Here you find 17 crystals that contain nitrogen. For each of them, the density of states near the Fermi level and volume per atom were calculated with LDA in Quantum ESPRESSO 7.5, and the table shows the results.

| crystal | DOS within 0.2 eV of the Fermi level (states/eV per atom) | volume per atom (Å³) |
|---|---|---|
| Al2In2PN3 (Pmm2) | 0.081 | 14.460 |
| Al3PN2 (P3m1) | 0.130 | 12.899 |
| Nb2VN3 (P-6m2) | 0.153 | 9.756 |
| Al3AsN4 (P-43m) | 0.240 | 11.360 |
| Zr2HfCN2 (I4/mmm) | 0.252 | 11.735 |
| Hf3CN2 (P-3m1) | 0.264 | 11.438 |
| ZrHfSiN3 (P3m1) | 0.324 | 10.044 |
| ZrTi2N3 (I4/mmm) | 0.372 | 10.059 |
| VWN2 (Pmm2) | 0.444 | 9.082 |
| Zr2MoN3 (P-3m1) | 0.490 | 10.894 |
| Hf3MoN2 (Imm2) | 0.515 | 14.101 |
| Cu2BrN (C2) | 0.536 | 15.180 |
| Mo2N (I4_1/amd) | 0.661 | 11.568 |
| TiRuCN (P4/mmm) | 0.848 | 9.441 |
| Mo4N3 (I4/mmm) | 0.862 | 10.558 |
| Fe3RhN (Pm-3m) | 1.273 | 10.238 |
| Sc3AuN (Pm-3m) | 1.315 | 15.943 |

Of all crystals in the table, Sc3AuN has the largest volume per atom (15.943 Å³), and VWN2 has the smallest volume per atom (9.082 Å³). The density of states near the Fermi level and the volume per atom vary here without any evident relation to each other.